We calculated formation energy, volume per atom and density for 10 crystals of space group Pmmm with PET-MAD-S 1.6, running UPET. The values follow. Unlike the other columns, mean atomic mass is taken from the formula, not calculated.

| crystal | formation energy (eV/atom) | volume per atom (Å³) | density (g/cm³) | mean atomic mass (u) |
|---|---|---|---|---|
| KAlAgF5 | −3.012 | 15.0 | 3.73 | 34 |
| Y2PBrCl2 | −2.011 | 28.0 | 3.56 | 60 |
| Y3ScGa2N6 | −1.251 | 12.8 | 5.80 | 45 |
| YScIn2N4 | −0.997 | 12.8 | 6.78 | 52 |
| KAgPdBr4 | −0.940 | 29.7 | 4.57 | 82 |
| TiTa3C4 | −0.847 | 10.9 | 12.19 | 80 |
| Mg2Sn2Te3S | −0.655 | 27.5 | 5.30 | 88 |
| Ti2NbRu4W | −0.433 | 14.9 | 10.79 | 97 |
| Ge3SnS4 | −0.218 | 21.2 | 4.56 | 58 |
| GaCdB4 | 0.430 | 10.5 | 5.94 | 38 |

As a rule, though not in every case, the crystals with a higher density have a smaller volume per atom. KAgPdBr4 and KAlAgF5 go against this tendency. The density of KAgPdBr4 is 4.57 g/cm³ and that of KAlAgF5 is 3.73 g/cm³, but the volume per atom of KAgPdBr4, 29.7 Å³, is larger than that of KAlAgF5, 15.0 Å³. The higher density of KAgPdBr4 compared with KAlAgF5, despite its larger volume per atom, comes from heavier atoms: a mean atomic mass of 82 u against 34 u. Of all entries, KAgPdBr4 has the largest volume per atom (29.7 Å³) and GaCdB4 the smallest (10.5 Å³). For KAgPdBr4 and Ge3SnS4 the densities are nearly equal, 4.57 g/cm³ and 4.56 g/cm³, while the volumes per atom differ clearly, 29.7 Å³ and 21.2 Å³.

Not all of these crystals are necessarily possible to make, which these calculations cannot show, and some exist only on paper.